**Calculated maximum zone-centre phonon frequency without LO shift and mean nearest-neighbour distance for crystals of space group P4/mmm**

We look at 14 crystals of space group P4/mmm. Their maximum zone-centre phonon frequency without LO shift and mean nearest-neighbour distance were calculated with MACE-MPA-0. The code was MACE 0.3.16. The mean atomic mass does not depend on the method. It follows from the formula.

```
crystal    max. phonon at Γ, no LO shift (cm⁻¹)  mean atomic mass (u)  mean nearest-neighbour distance (Å)
Ba3ZnP2Te                                406.90                    95                                2.866
PdPt                                     190.04                   151                                2.777
Ti2AlPt                                  291.22                    79                                2.754
Mg2SeS                                   253.86                    40                                2.682
ZnNi3Ru2                                 225.23                    74                                2.571
Al2NiCu                                  327.60                    44                                2.511
LaNbSn2O6                                774.40                    57                                2.250
Ca2HfPbO6                                768.47                    56                                2.232
Mg2ZnGeO4                                366.84                    31                                2.204
TaSnPb2O6                                546.22                    81                                2.190
Ca2TaSbO6                                679.75                    48                                2.173
HfMo3N4                                  606.90                    65                                2.137
GaAlN2                                   626.38                    31                                2.082
ZnGa2GeO6                                740.39                    37                                1.996
```

Crystals with a larger mean nearest-neighbour distance mostly have a lower maximum zone-centre phonon frequency without LO shift. Compare LaNbSn2O6 with HfMo3N4. LaNbSn2O6 has the larger mean nearest-neighbour distance: 2.250 Å against 2.137 Å. Its maximum zone-centre phonon frequency without LO shift is higher, though: 774.40 cm⁻¹ against 606.90 cm⁻¹. The maximum zone-centre phonon frequency without LO shift ranges from 190.04 cm⁻¹ for PdPt to 774.40 cm⁻¹ for LaNbSn2O6. These calculations do not show whether all of these crystals can be made. Some exist only on paper.